Calculations with r2SCAN in GPAW give the band gaps of the 18 crystals that contain phosphorus listed below. The structures used here come from an earlier relaxation with PBE. No calculation enters the mean atomic mass, which is fixed by the formula of each crystal.

| crystal | structure | band gap (eV) | mean atomic mass (u) |
|---|---|---|---|
| NbPO5 | P4/nmm | 3.69 | 29 |
| K2NaAlP2 | Ibam | 1.98 | 32 |
| Al2GaAsP2 | Cm | 1.92 | 43 |
| Al5GaAs2P4 | Pm | 1.83 | 40 |
| Al2GaInP4 | P-42m | 1.81 | 45 |
| Al3AsP2 | P3m1 | 1.71 | 36 |
| AlB3P4 | P-43m | 1.18 | 23 |
| Ga2InAsP2 | I-4m2 | 0.98 | 65 |
| Cs4VInP4 | I222 | 0.54 | 82 |
| InBP2 | R3m | 0.20 | 47 |
| CoWP | Pnma | 0.00 | 91 |
| TaNb3As6P2 | Cm | 0.00 | 81 |
| Mn2PI | P-6m2 | 0.00 | 67 |
| NbP | P6_3/mmc | 0.00 | 62 |
| Ti4Ni3P8 | P-4m2 | 0.00 | 41 |
| Zr2NiP | P2_1/m | 0.00 | 68 |
| BeGeAsP | R3m | 0.00 | 47 |
| ZnSiAsP | R3m | 0.00 | 50 |

A mean band gap of 1.74 eV holds for the 6 crystals that contain aluminium, against 0.45 eV for the rest. The mean atomic mass and the band gap tend to move in opposite directions: a higher mean atomic mass usually comes with a smaller band gap. Ga2InAsP2 and Ti4Ni3P8 go against the tendency. With 65 u against 41 u, the mean atomic mass of Ga2InAsP2 is higher, while its band gap, 0.98 eV, is larger than that of Ti4Ni3P8, 0.00 eV.